## Crystals of four elements, calculated mean nearest-neighbour distance, band gap, formation energy and density

Calculations with N12 in VASP gave the mean nearest-neighbour distance, band gap, formation energy and density of 10 crystals of four elements, which are listed here.

| crystal | mean nearest-neighbour distance (Å) | band gap (eV) | formation energy (eV/atom) | density (g/cm³) |
|---|---|---|---|---|
| TiZn2GeO6 (R3) | 1.887 | 2.7 | -1.9607 | 5.9 |
| Zr2GeSnO8 (I-4) | 1.914 | 3.8 | -2.5531 | 6.4 |
| TiZn2SnO6 (R3) | 1.945 | 2.7 | -1.9491 | 6.1 |
| Rb2KNb3O9 (P3m1) | 2.046 | 2.7 | -2.4516 | 5.3 |
| Co3NiSi3Ge (R3) | 2.314 | 0.0 | -0.7289 | 7.3 |
| Co3IrSi3Ge (R3) | 2.340 | 0.0 | -0.7479 | 9.3 |
| Hf2Co4Si3Ge (Amm2) | 2.342 | 0.0 | -0.9237 | 9.4 |
| Ga4CdSb4Se (R3m) | 2.608 | 0.0 | -0.2153 | 5.6 |
| Sc3Al3Ga2Pt (P-62m) | 2.648 | 0.0 | -0.8956 | 5.9 |
| CdSnPbS3 (P3m1) | 2.817 | 0.6 | -0.3840 | 6.4 |

Where the mean nearest-neighbour distance is larger, the formation energy is usually higher as well. The tendency does not hold for Hf2Co4Si3Ge and Co3NiSi3Ge. The mean nearest-neighbour distance of Hf2Co4Si3Ge is larger, 2.342 Å against 2.314 Å, but its formation energy, -0.9237 eV/atom, is lower than that of Co3NiSi3Ge, -0.7289 eV/atom. The 4 crystals that contain oxygen have a mean formation energy of -2.2286 eV/atom, the others one of -0.6492 eV/atom.